# Films with (010) faces that contain phosphorus: calculated minimum direct gap and electron affinity

For 10 films with (010) faces that contain phosphorus, the table shows the minimum direct gap and electron affinity. These were obtained from HSE06@PBE calculations in GPAW 26.7.0. The structures used here come from an earlier relaxation with PBEsol.

| crystal | crystal structure | film | minimum direct gap (eV) | electron affinity (eV) |
|---|---|---|---|---|
| Al2In3SbP4(010) | Cm | 6.2 Å | 1.29 | 4.55 |
| Ga2InAsP2(010) | Imm2 | 18.0 Å | 1.64 | 4.19 |
| AlIn2P3(010) | Cc | 18.2 Å | 2.25 | 3.97 |
| GaInAsP(010) | Cm | 10.2 Å | 1.77 | 3.95 |
| AlGa4As4P(010) | Cm | 7.9 Å | 1.98 | 3.81 |
| MgSiP2(010) | Pna2_1 | 12.1 Å | 2.54 | 3.69 |
| AlGaPN(010) | Cm | 5.2 Å | 2.03 | 3.60 |
| Al5As4P(010) | Cm | 4.0 Å | 2.87 | 3.45 |
| AlIn4As2P3(010) | Cm | 4.2 Å | 2.35 | 3.43 |
| Ga4InAs2P3(010) | Cm | 4.0 Å | 2.54 | 3.39 |

Most crystals with a larger minimum direct gap have a smaller electron affinity. The rule is not strict. Compare AlIn2P3(010) with AlGa4As4P(010). The minimum direct gap is larger for AlIn2P3(010) (2.25 eV) than for AlGa4As4P(010) (1.98 eV). Still, the electron affinity of AlIn2P3(010) is larger, at 3.97 eV against 3.81 eV. The electron affinity is largest for Al2In3SbP4(010), with 4.55 eV. It is smallest for Ga4InAs2P3(010), with 3.39 eV.